# Density of states near the Fermi level, density and mean nearest-neighbour distance of crystals of two elements

This table gives calculated density of states near the Fermi level, density and mean nearest-neighbour distance for 11 crystals of two elements. The calculations used LAK and were run in VASP 6.6.1. The mean atomic mass is not a calculated result. It follows from the formula.

| crystal | structure | DOS within 0.2 eV of the Fermi level (states/eV per atom) | mean atomic mass (u) | density (g/cm³) | mean nearest-neighbour distance (Å) |
|---|---|---|---|---|---|
| NbMo | R-3m | 0.90 | 94.4 | 8.69 | 2.784 |
| Mg3Pd | Cu3Au type | 0.30 | 44.8 | 4.00 | 2.975 |
| HfAl3 | I4/mmm | 0.29 | 64.9 | 6.24 | 2.789 |
| ZrSe | WC type | 0.09 | 85.1 | 6.78 | 2.782 |
| TiSi | I-4m2 | 0.34 | 38.0 | 3.89 | 2.528 |
| TiSi2 | Cmcm | 0.24 | 34.7 | 4.03 | 2.494 |
| InC | wurtzite | 0.72 | 63.4 | 5.95 | 2.238 |
| WSi2 | I4/mmm | 0.06 | 80.0 | 9.85 | 2.595 |
| ZrHf | WC type | 0.68 | 134.9 | 9.29 | 3.207 |
| NbB2 | I4_1/amd | 0.32 | 38.2 | 6.76 | 2.004 |
| Zr2Ga | I4/mcm | 0.93 | 84.1 | 6.55 | 2.864 |

Of all entries, WSi2 has the highest density (9.85 g/cm³) and TiSi the lowest density (3.89 g/cm³). Crystals with a higher mean atomic mass tend to have a higher density as well. The tendency does not hold for NbMo and WSi2. With 94.4 u, NbMo has a higher mean atomic mass than WSi2 (80.0 u), while its density, 8.69 g/cm³, is lower than that of WSi2 (9.85 g/cm³). NbMo is the less dense of the two although its atoms are heavier. The reason is that they take up more room, 18.04 Å³ per atom against 13.49 Å³ for WSi2. TiSi and NbB2 are almost level in mean atomic mass, at 38.0 u and 38.2 u. In density they are well apart, at 3.89 g/cm³ and 6.76 g/cm³.